For 9 crystals of space group Pnnm, formation energy and minimum direct gap were calculated with PBE, using Quantum ESPRESSO 7.5. The results are tabulated below. The mean atomic mass column comes from the chemical formula, not from the calculations.

```
crystal    formation energy (eV/atom)  minimum direct gap (eV)  mean atomic mass (u)
CaLi4B2O6                     -2.4543                    4.837                  14.3
GaHO2                         -1.4918                    3.159                  25.7
MoP2O8                        -1.8863                    1.149                  26.0
Ga2SiO5                       -2.1657                    3.218                  30.9
WP2O8                         -1.9856                    1.744                  34.0
InS                           -0.5196                    1.711                  73.4
La4S3N2                       -1.9398                    1.714                  75.5
RuSe2                         -0.4057                    1.103                  86.3
InSe                          -0.4770                    1.221                  96.9
```

In most pairs of crystals, the one with the higher formation energy has the smaller minimum direct gap. An exception: GaHO2 has a higher formation energy than La4S3N2 (-1.4918 eV/atom, -1.9398 eV/atom), while its minimum direct gap of 3.159 eV is larger than the 1.714 eV of La4S3N2. Comparing InS with MoP2O8 gives a further exception. With -0.5196 eV/atom, the formation energy of InS is higher than the -1.8863 eV/atom of MoP2O8, but the minimum direct gap of InS is larger: 1.711 eV versus 1.149 eV. For the 5 crystals that contain oxygen, the mean formation energy comes to -1.9967 eV/atom. The other crystals give -0.8355 eV/atom.